Using CP2K at the PBE level, the densities of states near the Fermi level were computed for 8 crystals that contain nitrogen, and the table below reports them. These calculations start from structures relaxed in a preceding step with PBEsol. Unlike the other columns, the mean atomic mass comes from the formula of each crystal rather than from the calculations. Some of these crystals exist only on paper, and calculations like these cannot show whether all of them can be made.

```
crystal           mean atomic mass (u)  DOS within 0.2 eV of the Fermi level (states/eV per atom)
TiTlCuN2 (P-4m2)                  68.8                                                       0.20
ZrHfNbN3 (I4mm)                   67.4                                                       0.37
Zr4Al2CN (P-3m1)                  55.6                                                       0.37
ZrNbN2 (P-6m2)                    53.0                                                       0.37
ZrTiCrN3 (P3m1)                   38.9                                                       0.38
TiTaNbN3 (P3m1)                   60.6                                                       0.41
TaMo2SbN2 (P4mm)                  87.1                                                       0.44
KNbCuN2 (P-4m2)                   44.7                                                       0.51
```

Sorting the table by mean atomic mass does not bring the density of states near the Fermi level into any recognisable order. Among all entries, KNbCuN2 shows the highest density of states near the Fermi level and TiTlCuN2 the lowest density of states near the Fermi level, with values of 0.51 states/eV per atom and 0.20 states/eV per atom respectively. For the 3 entries that contain titanium, the density of states near the Fermi level averages 0.33 states/eV per atom, compared with 0.41 states/eV per atom for all other entries.